For this exercise, the degrees of spin polarisation near the Fermi level of 8 crystals of the Cu3Au type were calculated with WC, using Elk, and collected in the table below. Before these calculations, the crystal structures had been relaxed with PBEsol. The column for mean atomic mass did not come from the calculations. It was worked out from the formula.

| crystal | degree of spin polarisation (%) | mean atomic mass (u) |
|---|---|---|
| ErGa3 | 83.4 | 94.1 |
| Co3Pt | 61.6 | 93.0 |
| Fe3Au | 63.3 | 91.1 |
| Fe3Ag | 57.5 | 68.9 |
| MnZn3 | 12.3 | 62.8 |
| ZnNi3 | 37.6 | 60.4 |
| ZnFe3 | 16.4 | 58.2 |
| LiFe3 | 10.9 | 43.6 |

The table showed a tendency for the degree of spin polarisation near the Fermi level to be higher in crystals whose mean atomic mass was higher. For Co3Pt compared with Fe3Au, the tendency was reversed. The mean atomic mass was 93.0 u against 91.1 u, while the degree of spin polarisation near the Fermi level was 61.6 % against 63.3 %, so Co3Pt had the higher mean atomic mass and still the lower degree of spin polarisation near the Fermi level. Reading down the column, we found the highest degree of spin polarisation near the Fermi level for ErGa3 (83.4 %) and the lowest degree of spin polarisation near the Fermi level for LiFe3 (10.9 %). Taking only the 3 crystals that contain zinc, we obtained a mean degree of spin polarisation near the Fermi level of 22.1 %, compared with 55.3 % for all others.